The following data cover 8 films that contain silicon. For each, the table gives the ionisation energy and band gap, calculated with PBEsol in GPAW 26.7.0.

| crystal | crystal structure | film | ionisation energy (eV) | band gap (eV) |
|---|---|---|---|---|
| SiGeO4(100) | Cmmm | 9.1 Å | 7.81 | 2.6 |
| ZnSiS3(010) | Cc | 11.1 Å | 6.02 | 1.7 |
| MgSiP2(110) | I-42d | 8.1 Å | 5.40 | 1.1 |
| MgSiN2(100) | Pna2_1 | 13.2 Å | 4.86 | 2.3 |
| Si3Ge(100) | C2/m | 6.3 Å, H-capped | 4.80 | 1.3 |
| Si2Ge2SnC(100) | Imm2 | 3.6 Å | 4.77 | 0.8 |
| SiGe(0001) | P6_3/mmc | 12.8 Å, H-capped | 4.51 | 0.9 |
| SiGe3(100) | P-4m2 | 9.9 Å, H-capped | 4.40 | 0.9 |

- Among these crystals the band gap is largest for SiGeO4(100) and smallest for Si2Ge2SnC(100), with values of 2.6 eV and 0.8 eV.
- As a rule, crystals with a higher ionisation energy also have a larger band gap, though the tendency is not strict.
- Si2Ge2SnC(100) and SiGe3(100) show an exception. The ionisation energy is higher for Si2Ge2SnC(100) (4.77 eV, against 4.40 eV for SiGe3(100)), yet the band gap of Si2Ge2SnC(100) is smaller: 0.8 eV against 0.9 eV.
- MgSiN2(100) and Si3Ge(100) have nearly the same ionisation energy (4.86 eV and 4.80 eV), but clearly different band gaps: 2.3 eV and 1.3 eV.